### Effective electron mass and effective hole mass for a set of crystals that contain tellurium

The table lists the effective electron mass and effective hole mass of 8 crystals that contain tellurium, calculated with r2SCAN in VASP. No calculation is needed for the mean atomic mass: the formula gives it.

| crystal | structure | electron mass (mₑ) | hole mass (mₑ) | mean atomic mass (u) |
|---|---|---|---|---|
| Mg5Te4S | R3m | 0.3 | 0.54 | 66.40 |
| Cd3HgTe3Se | Cm | 0.1 | 0.17 | 124.95 |
| CdSnTe2 | R3m | 0.5 | 0.40 | 121.58 |
| Cd3Te2Se | P3m1 | 0.1 | 0.26 | 111.90 |
| ZrSnTeS3 | P2 | 0.6 | 2.54 | 72.29 |
| Zn6TeS5 | C2 | 0.2 | 0.40 | 56.68 |
| Zn6TeS5 | P31m | 0.2 | 0.44 | 56.68 |
| CaTe2 | Pa-3 | 1.2 | 0.96 | 98.43 |

The effective hole mass ranges from 0.17 mₑ for Cd3HgTe3Se to 2.54 mₑ for ZrSnTeS3. Where the effective hole mass is larger, the effective electron mass tends to be larger too. Zn6TeS5 (P31m) goes against this: its effective hole mass is larger than that of CdSnTe2 (0.44 mₑ against 0.40 mₑ), yet its effective electron mass is smaller (0.2 mₑ against 0.5 mₑ). Mean effective hole mass: 0.28 mₑ for the 3 crystals that contain cadmium, 0.98 mₑ for the rest.